## Crystals of three elements compared by mean nearest-neighbour distance and band gap

This table collects 9 crystals of three elements together with their mean nearest-neighbour distance and band gap. The values come from calculations with PBEsol, run in SIESTA.

```
crystal   structure  mean nearest-neighbour distance (Å)  band gap (eV)
Cs2PbCl6      Fm-3m                                 2.82          0.888
Zn2TeSe         R3m                                 2.51          0.567
Mn2SeS         P3m1                                 2.44          0.000
Al4As3P        Pmm2                                 2.43          1.233
In2AsN           Cm                                 2.30          0.000
Hf2Ti2N3        R3m                                 2.16          0.000
ZrHfO4        P-4m2                                 2.07          4.146
BaCu2O2    I4_1/amd                                 1.99          1.421
Re2MoO9        Cmmm                                 1.88          0.000
```

The crystals that contain oxygen, 3 in all, have a mean band gap of 1.856 eV, while the other crystals have a mean of 0.448 eV. The band gap does not follow the mean nearest-neighbour distance in any clear way for these crystals.